The table covers 13 crystals of two elements. Each row gives mean nearest-neighbour distance and density as calculated with PBE, using VASP.

| crystal | structure | mean nearest-neighbour distance (Å) | density (g/cm³) |
|---|---|---|---|
| FePt9 | P-6m2 | 2.7205 | 19.5 |
| KSb2 | C2/m | 3.1433 | 3.9 |
| Co3Re | Imm2 | 2.5013 | 12.9 |
| CoN | zinc blende | 1.8394 | 6.3 |
| Ta2Ga | P6_3/mmc | 2.7006 | 14.0 |
| Cu5Pt2 | R-3m | 2.6020 | 12.6 |
| HfS | wurtzite | 2.4756 | 8.4 |
| ZrHf | WC type | 3.1627 | 9.8 |
| NbAs | I4_1md | 2.6307 | 7.9 |
| Cu5Pd | C2/m | 2.5621 | 9.3 |
| Si7C3 | R3m | 1.9881 | 2.9 |
| CaLa5 | C2/m | 3.7027 | 5.4 |
| InCu2 | P6_3/mmc | 2.6191 | 8.6 |

Of all the crystals here, FePt9 comes out with the highest density (19.5 g/cm³), while Si7C3 has the lowest (2.9 g/cm³). In this table, the density does not follow the mean nearest-neighbour distance in any clear way.